Calculated ionisation energy, band gap and electron affinity of films that contain magnesium

The ionisation energy, band gap and electron affinity listed here for 10 films that contain magnesium are calculated values (r2SCAN, VASP). Before the property calculations, each structure was relaxed with PBE.

| crystal | crystal structure | film | ionisation energy (eV) | band gap (eV) | electron affinity (eV) |
|---|---|---|---|---|---|
| MgO(001) | rock salt | 8.5 Å | 5.490 | 4.158 | 1.3 |
| LiMgH3(11-20) | R3c | 5.0 Å | 5.450 | 3.488 | 2.0 |
| Mg3Zn2O5(110) | I4/mmm | 8.6 Å | 5.225 | 2.637 | 2.6 |
| MgTe(10-10) | P6_3mc | 12.0 Å | 5.838 | 2.428 | 3.4 |
| MgPbTeSe(11-20) | R3m | 4.3 Å | 5.426 | 2.265 | 3.2 |
| MgZnO2(110) | P4/mmm | 8.6 Å | 4.767 | 1.754 | 3.0 |
| Mg5Zn2O7(110) | – | 10 Å, Zn at the surface | 5.844 | 1.588 | 4.3 |
| MgZn2HgO4(11-20) | P3m1 | 6.7 Å | 5.934 | 1.267 | 4.7 |
| MgBe2Pb2S5(100) | C2/m | 6.4 Å | 5.570 | 1.015 | 4.6 |
| Mg2Pb(111) | antifluorite | 15.9 Å | 3.333 | 0.295 | 3.0 |

A larger electron affinity generally goes with a smaller band gap here, though not in every case. An exception: Mg5Zn2O7(110) has a larger electron affinity than Mg2Pb(111) (4.3 eV against 3.0 eV), yet its band gap is larger (1.588 eV against 0.295 eV). Of all entries, MgO(001) reaches the largest band gap, 4.158 eV, while Mg2Pb(111) has the smallest band gap, 0.295 eV.